We calculated the minimum direct gap and formation energy for 9 crystals that contain indium, using PBE+D3 in VASP 6.6.1, and collected the results in the table that follows. The mean atomic mass column is different from the others, since it comes straight from the formula rather than from any calculation.

```
crystal      structure  mean atomic mass (u)  minimum direct gap (eV)  formation energy (eV/atom)
AlInCu2O4        P-3m1                    42                    1.242                     −1.5393
GaInCu2O4        P-3m1                    47                    0.902                     −1.2183
GaInS2          P6_3mc                    62                    0.926                     −0.6295
In4Se3S           P3m1                    91                    0.378                     −0.5453
In4TeSe2S         P3m1                    97                    0.248                     −0.4786
Al3Ga2InAs6       P31m                    65                    0.741                     −0.3877
In5AsP4            I-4                    77                    0.355                     −0.2445
AlIn2SbP2         Imm2                    73                    0.266                     −0.2245
InAlSb2          P-4m2                    96                    0.412                     −0.1263
```

Of all the crystals here, the formation energy is highest for InAlSb2 (−0.1263 eV/atom) and lowest for AlInCu2O4 (−1.5393 eV/atom). The mean atomic mass and the formation energy go the same way on the whole, in that the higher the one, the higher the other, as a rule rather than without fail. The tendency does not hold for every pair. In4TeSe2S has the higher mean atomic mass (97 u against 73 u for AlIn2SbP2), yet its formation energy of −0.4786 eV/atom is lower than that of AlIn2SbP2, at −0.2245 eV/atom. Comparing In4Se3S with Al3Ga2InAs6 gives another case that breaks the pattern, since In4Se3S has the higher mean atomic mass, 91 u compared with 65 u, and yet its formation energy of −0.5453 eV/atom is lower than the −0.3877 eV/atom of Al3Ga2InAs6.